## Crystals that contain nickel, calculated volume per atom and formation energy

This table gives 16 crystals that contain nickel with their volume per atom and formation energy, calculated in VASP with PBE. Mean atomic mass is not a calculated result. It follows from the formula.

| crystal | volume per atom (Å³) | mean atomic mass (u) | formation energy (eV/atom) |
|---|---|---|---|
| TiNiSi (P4/nmm) | 13.47 | 44.9 | −0.769 |
| MnFe4Co2Ni3 (P4mm) | 11.12 | 57.2 | 0.000 |
| Dy2MnNi2Si5 (Ibam) | 15.08 | 63.8 | −0.746 |
| NiGe (zinc blende) | 18.93 | 65.7 | 0.270 |
| LuMn3NiB (P6/mmm) | 12.97 | 68.2 | −0.189 |
| Ti2Ni2PtSi (P2_1/m) | 14.06 | 72.7 | −0.678 |
| La2Ni5Cu5 (Pmmm) | 15.02 | 74.1 | −0.249 |
| La2MgNi2 (P4/mbm) | 22.65 | 83.9 | −0.317 |
| Hf6Ni16Ge7 (Fm-3m) | 13.43 | 86.8 | −0.588 |
| Ni4Te3Se (P-6m2) | 17.84 | 87.1 | −0.189 |
| Er4Ga6FeNi6 (Im-3m) | 16.56 | 88.0 | −0.329 |
| Zr6NiTe2 (P-62m) | 21.34 | 95.7 | −0.594 |
| NiCuAg4Sb2 (Pmm2) | 17.92 | 99.7 | 0.089 |
| NiPdPt2Ge4 (P2_1) | 16.10 | 105.7 | −0.417 |
| Tm4Ga6NiSn6 (Im-3m) | 21.88 | 109.7 | −0.368 |
| Lu12InNi6 (Im-3) | 22.30 | 135.1 | −0.406 |

- The formation energy of NiGe, 0.270 eV/atom, is the highest in the table. That of TiNiSi, −0.769 eV/atom, is the lowest.
- Sorting by formation energy gives no clear trend in volume per atom.
- Mean formation energy: −0.731 eV/atom for the 3 crystals that contain silicon, −0.253 eV/atom for the others.